This table gives calculated values, not measured ones: the formation energy and density of 9 crystals of space group I4/mcm, obtained with PET-MAD-S 1.6 in UPET. The mean atomic mass column derives from the formula of each crystal, not from the calculations.

| crystal | formation energy (eV/atom) | mean atomic mass (u) | density (g/cm³) |
|---|---|---|---|
| In2Ag | -0.0364 | 112.50 | 8.3 |
| RhPb2 | -0.1141 | 172.44 | 12.8 |
| Na2Au | -0.2747 | 80.98 | 5.4 |
| KAlTe2 | -0.9876 | 80.32 | 4.1 |
| NaGaSe2 | -1.0081 | 62.66 | 4.5 |
| KHBr2 | -1.2365 | 49.98 | 3.0 |
| KHCl2 | -1.4336 | 27.75 | 2.0 |
| KIF4 | -2.0662 | 40.33 | 3.5 |
| KHF2 | -2.4431 | 19.53 | 2.4 |

The formation energy ranges from -2.4431 eV/atom for KHF2 to -0.0364 eV/atom for In2Ag. A higher mean atomic mass tends to go with a higher formation energy in this table. Counter to this tendency, the formation energy of RhPb2 (-0.1141 eV/atom) is lower than that of In2Ag (-0.0364 eV/atom), even though the mean atomic mass of RhPb2 is higher (172.44 u vs 112.50 u). Averaged over the 5 crystals that contain potassium, the formation energy is -1.6334 eV/atom, compared with -0.3583 eV/atom for the rest.